Each row of the table belongs to one of 10 crystals of space group P-3m1 and gives lattice thermal conductivity at 300 K, elastic constant C33 and elastic constant C12, calculated with PBEsol in VASP.

| crystal | lattice thermal conductivity at 300 K (W/(m K)) | C33 (GPa) | C12 (GPa) |
|---|---|---|---|
| CaMg2P2 | 8 | 99 | 40.8 |
| SrMg2Bi2 | 4 | 61 | 23.3 |
| CaBe2As2 | 28 | 147 | 32.4 |
| BaMg2Bi2 | 5 | 60 | 21.1 |
| SrCd2As2 | 3 | 84 | 34.7 |
| Li2HfN2 | 15 | 205 | 69.5 |
| AlIn2N3 | 7 | 423 | 136.6 |
| Sr2CaO3 | 7 | 183 | 57.6 |
| Ca3Sb2 | 2 | 36 | 30.0 |
| BaMg2P2 | 6 | 105 | 31.0 |

In most cases, the elastic constant C33 is higher where the lattice thermal conductivity at 300 K is higher. Compare CaBe2As2 with AlIn2N3: CaBe2As2 has the higher lattice thermal conductivity at 300 K, 28 W/(m K) against 7 W/(m K), and still its elastic constant C33 (147 GPa) is lower than that of AlIn2N3 (423 GPa). BaMg2Bi2 and SrCd2As2 also go against the tendency. The lattice thermal conductivity at 300 K of BaMg2Bi2 is higher, 5 W/(m K) compared with 3 W/(m K), but the elastic constant C33 of BaMg2Bi2 is lower, 60 GPa compared with 84 GPa. Looking at the lattice thermal conductivity at 300 K alone, the range runs from 2 W/(m K) for Ca3Sb2 to 28 W/(m K) for CaBe2As2.